**Table of distance to the site's neighbours and change in volume per atom for point defects in crystals that contain tin**

Here we give the distance to the site's neighbours and change in volume per atom of 9 point defects in crystals that contain tin. The values come from PET-MAD-S 1.6 calculations in UPET.

<table>
<tr><th>crystal</th><th>crystal structure</th><th>defect</th><th>mean distance to neighbours (Å)</th><th>change in volume (%)</th></tr>
<tr><td>Ge4Sn</td><td>C2/m</td><td>12.5% P</td><td>2.45</td><td>−1.3</td></tr>
<tr><td>MgRuSn4</td><td>I4/mcm</td><td>Zn-doped, cell of 24 atoms</td><td>2.93</td><td>−0.8</td></tr>
<tr><td>Sn4TeSe2S5</td><td>Cm</td><td>Bi-doped, cell of 24 atoms</td><td>2.97</td><td>4.1</td></tr>
<tr><td>GeSn</td><td>C2/m</td><td>10% Si, +4.5% biaxial strain in the (010) plane</td><td>3.06</td><td>−0.4</td></tr>
<tr><td>Si3Ge3Sn2</td><td>P3m1</td><td>16.7% Al, −1.5% biaxial strain in the (0001) plane</td><td>2.52</td><td>0.7</td></tr>
<tr><td>InAuSn2</td><td>P-6m2</td><td>12.5% Zn</td><td>2.86</td><td>−0.2</td></tr>
<tr><td>Cd4SiSnO8</td><td>F-43m</td><td>12.5% In</td><td>2.21</td><td>−0.5</td></tr>
<tr><td>Sn2Pb3S5</td><td>C2/m</td><td>P-doped, cell of 30 atoms</td><td>2.88</td><td>−0.2</td></tr>
<tr><td>Nb3Sn</td><td>Pm-3n</td><td>12.5% Zn</td><td>2.90</td><td>−1.0</td></tr>
</table>

Of all crystals here, GeSn with 10% Si has the largest distance to the site's neighbours. Its value is 3.06 Å. The smallest distance to the site's neighbours belongs to Cd4SiSnO8 with 12.5% In, with 2.21 Å. For these crystals, the change in volume per atom and the distance to the site's neighbours do not seem to be related.